Calculated minimum direct gap and density of crystals that contain cadmium

Calculations with PBEsol in Quantum ESPRESSO were carried out for 9 crystals that contain cadmium, and the resulting minimum direct gap and density are tabulated below.

```
crystal,minimum direct gap (eV),density (g/cm³)
Cd2MoSiO7 (Cm),2.4,5.100
CdSb2O6 (P-31m),1.8,6.453
Zn5Cd2S7 (R3m),1.4,4.452
MgCdTeSe (Pmm2),1.1,4.696
ZnCd2S3 (P3m1),1.1,4.674
Mg3Cd2O5 (I-4m2),0.9,4.638
Zn3CdSe4 (P3m1),0.8,5.473
Zn3Cd3SnSe7 (R3m),0.5,5.419
Cd3Se2S (P3m1),0.5,5.390
```

No clear relation between the density and the minimum direct gap can be seen in this table. The highest density in the table is found for CdSb2O6, at 6.453 g/cm³, and the lowest density for Zn5Cd2S7, at 4.452 g/cm³.